**Calculated densities of states near the Fermi level for crystals that contain oxygen**

For this part of the report we calculated the densities of states near the Fermi level of 15 crystals that contain oxygen using LDA in ABINIT 10.8.3, and the results are collected in the table. We did not need any calculation for the mean atomic mass, because it comes straight from the formula.

| crystal | DOS within 0.2 eV of the Fermi level (states/eV per atom) | mean atomic mass (u) |
|---|---|---|
| CO2 (fluorite) | 0.582 | 15 |
| Sc2CO (P-6m2) | 0.092 | 29 |
| GaSiGeO6 (P2) | 0.870 | 30 |
| VRuO4 (Cmmm) | 0.560 | 36 |
| NbGeO4 (I-4m2) | 0.384 | 38 |
| NbRuO4 (Cmmm) | 0.667 | 43 |
| TiIn2NiO6 (P-6m2) | 0.147 | 43 |
| TiIn2CoO6 (P-6m2) | 0.368 | 43 |
| LiInO (P4/mmm) | 0.144 | 46 |
| Zr2CO (R-3m) | 0.293 | 53 |
| TaRuO4 (Cmmm) | 0.638 | 58 |
| In2CO (P-6m2) | 0.124 | 64 |
| HfWO4 (I-4m2) | 0.395 | 71 |
| Ba6ZrSnO2 (P4/mmm) | 1.161 | 107 |
| Ba6PtSnO2 (P4/mmm) | 0.573 | 117 |

The highest density of states near the Fermi level we found belongs to Ba6ZrSnO2, at 1.161 states/eV per atom. The lowest belongs to Sc2CO, at 0.092 states/eV per atom. We looked for a link between the density of states near the Fermi level and the mean atomic mass, but in this table there is no clear one. The series VRuO4 0.560 states/eV per atom, NbRuO4 0.667 states/eV per atom, TaRuO4 0.638 states/eV per atom swaps one element for the next one down its group, and the density of states near the Fermi level goes up at some steps and down at others.